## Calculated volume per atom, transverse speed of sound and heat capacity at 300 K of crystals of two elements

The table lists volume per atom, transverse speed of sound and heat capacity at 300 K for 8 crystals of two elements. All values were calculated with PBEsol in Quantum ESPRESSO.

| crystal | structure | volume per atom (Å³) | transverse speed of sound (km/s) | isobaric heat capacity at 300 K (J/(K·mol of atoms)) |
|---|---|---|---|---|
| AlN | rock salt | 8.294 | 7.52 | 16 |
| MoC | WC type | 10.138 | 5.42 | 17 |
| Si5Sn3 | P-43m | 25.029 | 3.19 | 22 |
| Mo3Si | Pm-3n | 14.312 | 3.95 | 23 |
| HgS | zinc blende | 25.329 | 1.43 | 24 |
| LaSi | Pnma | 24.777 | 2.75 | 24 |
| LiAu3 | Cu3Au type | 15.796 | 1.51 | 24 |
| ScNi | CsCl type | 15.178 | 2.99 | 24 |

Where the transverse speed of sound is higher, the heat capacity at 300 K is usually lower. The trend is not followed by Mo3Si and Si5Sn3. The transverse speed of sound of Mo3Si is higher (3.95 km/s, against 3.19 km/s for Si5Sn3), while the heat capacity at 300 K of Mo3Si, at 23 J/(K·mol of atoms), is higher than the 22 J/(K·mol of atoms) of Si5Sn3.